**Computed density and volume per atom for crystals that contain tantalum**

For 15 crystals that contain tantalum, the density and volume per atom come from calculations with HISS in the unnamed plane-wave code. The table collects them. The calculations do not give the mean atomic mass. It is derived from the formula of each crystal.

```
crystal     structure  density (g/cm³)  volume per atom (Å³)  mean atomic mass (u)
TaAl2N3O         Immm             5.90                 11.77                 41.85
Ti2TaNbAl4     I4/mmm             6.10                 16.24                 59.69
TaVC2          P4/mmm            10.74                  9.89                 63.98
TaNbN2           Pmma            12.06                 10.39                 75.47
TaNbN2           Pbcm            12.06                 10.39                 75.47
TaAlNi2       Heusler            10.45                 12.92                 81.33
TaC         rock salt            14.70                 10.90                 96.48
TaN         NiAs type            15.56                 10.40                 97.48
TiTa2N         P4/nmm            12.53                 14.04                105.94
TaPd5            C2/m            13.14                 15.02                118.84
HfTaSi           Fmmm            12.64                 16.97                129.17
TaPd           P4/nmm            14.69                 16.24                143.69
TaPd        CsCl type            14.48                 16.47                143.69
Ta2Pd5Ir5        P2/m            17.59                 14.60                154.59
Ta5Nb            R-3m            14.97                 18.44                166.28
```

The mean atomic mass and the volume per atom tend to rise together. A higher mean atomic mass usually comes with a larger volume per atom. Compare TaN with Ti2TaNbAl4. The mean atomic mass is 97.48 u for TaN and 59.69 u for Ti2TaNbAl4. The volume per atom is 10.40 Å³ for TaN and 16.24 Å³ for Ti2TaNbAl4, so it is smaller for the crystal with the higher mean atomic mass.